Mean nearest-neighbour distance, formation energy and density in a set of crystals that contain niobium

The following table holds calculated values. It gives the mean nearest-neighbour distance, formation energy and density for 9 crystals that contain niobium. The calculations used PBEsol in VASP 6.6.1. The mean atomic mass is not a result of the calculations. It follows from the formula of each crystal.

| crystal | mean nearest-neighbour distance (Å) | formation energy (eV/atom) | mean atomic mass (u) | density (g/cm³) |
|---|---|---|---|---|
| Zr3Nb2O10 (C2/m) | 2.1524 | −3.0814 | 41 | 6.51 |
| NbSi2Ge2C (P3m1) | 2.1888 | 0.2148 | 51 | 5.49 |
| ZrHfNbAlO8 (I-4) | 1.8932 | −3.2517 | 43 | 6.87 |
| Ti2NbWO8 (Pm) | 1.9534 | −2.7164 | 42 | 6.36 |
| NbW3C4 (Pm-3m) | 2.1846 | −0.0210 | 87 | 13.79 |
| HfTa2Nb2N5 (I4mm) | 2.1803 | −1.3396 | 80 | 12.35 |
| Ti2Ta2NbCo5 (P4/mmm) | 2.5568 | −0.2368 | 85 | 10.66 |
| Ta4Nb2C2N (P1) | 2.1551 | −0.7755 | 105 | 12.98 |
| TaNbC2 (C2/c) | 2.2176 | −0.6613 | 74 | 11.26 |

Crystals with a larger mean nearest-neighbour distance mostly have a higher formation energy as well. Ti2Ta2NbCo5 and NbSi2Ge2C form an exception. Ti2Ta2NbCo5 has the larger mean nearest-neighbour distance of the two, with 2.5568 Å against 2.1888 Å. Its formation energy, however, is lower, with −0.2368 eV/atom against 0.2148 eV/atom.

TaNbC2 and NbW3C4 form another exception. TaNbC2 has the larger mean nearest-neighbour distance, at 2.2176 Å against 2.1846 Å. Yet its formation energy is lower, at −0.6613 eV/atom against −0.0210 eV/atom. Zr3Nb2O10 and Ta4Nb2C2N have nearly the same mean nearest-neighbour distance, 2.1524 Å and 2.1551 Å. Their formation energy differs clearly, with −3.0814 eV/atom against −0.7755 eV/atom.